For 12 crystals of four elements we have calculated the mean nearest-neighbour distance, effective electron mass and effective hole mass with r2SCAN, using VASP 6.6.1, and the results are collected in the following table.

| crystal | mean nearest-neighbour distance (Å) | electron mass (mₑ) | hole mass (mₑ) |
|---|---|---|---|
| CaMgNF (I-4m2) | 2.25 | 0.294 | 0.9 |
| KNaH2Se2 (Pm) | 1.94 | 0.333 | 0.8 |
| Al4SbAs2P (P-42m) | 2.45 | 0.223 | 0.3 |
| Mg3Hg3Te5Se (P3m1) | 2.77 | 0.074 | 0.2 |
| LaYH2O4 (Pm) | 1.64 | 0.587 | 2.2 |
| Al5Ga3Sb4As4 (Pm) | 2.53 | 0.091 | 0.2 |
| Cd2HgTe2S (Imm2) | 2.71 | 0.055 | 0.1 |
| ZnHgSeS (P3m1) | 2.42 | 0.074 | 0.2 |
| Al2GaInP4 (Pm) | 2.38 | 0.285 | 0.4 |
| TaCu3Se3S (R3m) | 2.36 | 1.095 | 0.7 |
| Zn4Te2SeS (Pmm2) | 2.46 | 0.145 | 0.3 |
| ZrSnPb2O6 (I4/m) | 2.18 | 0.323 | 0.9 |

In the table, Mg3Hg3Te5Se has the largest mean nearest-neighbour distance and LaYH2O4 the smallest, with values of 2.77 Å and 1.64 Å respectively. We can see a general tendency here: where the effective hole mass is larger, the mean nearest-neighbour distance is mostly smaller. The tendency does not hold for Zn4Te2SeS and ZnHgSeS. With a larger effective hole mass (0.3 mₑ against 0.2 mₑ), Zn4Te2SeS still has a larger mean nearest-neighbour distance (2.46 Å against 2.42 Å).